We begin with a table of 8 crystals of two elements. It shows the degree of spin polarisation near the Fermi level and density of states near the Fermi level of each crystal, calculated in SIESTA with AM05. All structures had been relaxed beforehand, using PBEsol.

```
crystal    structure  degree of spin polarisation (%)  DOS within 0.2 eV of the Fermi level (states/eV per atom)
ZrFe2    cubic Laves                            15.64                                                        0.9
Co5Pd         P4/mmm                            71.54                                                        1.1
Mn3Ge     Cu3Au type                            65.29                                                        1.2
Fe4Ni           C2/m                            22.09                                                        1.1
Ni7Au          Fm-3m                            80.41                                                        1.7
CoPd            P3m1                            67.65                                                        0.9
VSe2            Imma                            96.47                                                        0.4
CoNi7          Fm-3m                            80.45                                                        1.6
```

Among these crystals, the density of states near the Fermi level is highest for Ni7Au and lowest for VSe2, with values of 1.7 states/eV per atom and 0.4 states/eV per atom respectively. For the crystals listed, degree of spin polarisation near the Fermi level and density of states near the Fermi level appear to be unrelated. Averaged over the 3 crystals that contain nickel, the density of states near the Fermi level comes to 1.5 states/eV per atom, compared with 0.9 states/eV per atom for the others.